## Properties of point defects in crystals that contain scandium: change in volume per atom and distance to the site's neighbours

This table contains change in volume per atom and distance to the site's neighbours of 8 point defects in crystals that contain scandium, computed at the SevenNet-l3i5 level with SevenNet 0.13.0.

| crystal | crystal structure | defect | change in volume (%) | mean distance to neighbours (Å) |
|---|---|---|---|---|
| Sc2AlInN4 | P2/m | Ti-doped, cell of 32 atoms | 0.2 | 2.1992 |
| Sc3Ga2N5 | C2/m | C-doped, cell of 30 atoms | 0.6 | 2.2074 |
| YSc4N5 | I4/mmm | Hf-doped, cell of 50 atoms | -1.1 | 2.2287 |
| Sc3InN4 | C2/m | Sn-doped, cell of 32 atoms | 0.0 | 2.2502 |
| ScN | rock salt | O-doped, cell of 32 atoms | 0.0 | 2.2942 |
| ScInN2 | P2/m | 8.33% Se | 6.3 | 2.5704 |
| ScS | Immm | 12.5% Zr, −0.75% biaxial strain in the (110) plane | -0.1 | 2.6486 |
| Sc3Al | P6_3/mmc | 16.7% Y | 4.7 | 3.2062 |

The largest change in volume per atom in the table is found for ScInN2 with 8.33% Se (6.3 %), the smallest for Hf-doped YSc4N5 (-1.1 %). Within this set, the change in volume per atom and the distance to the site's neighbours vary without a clear connection.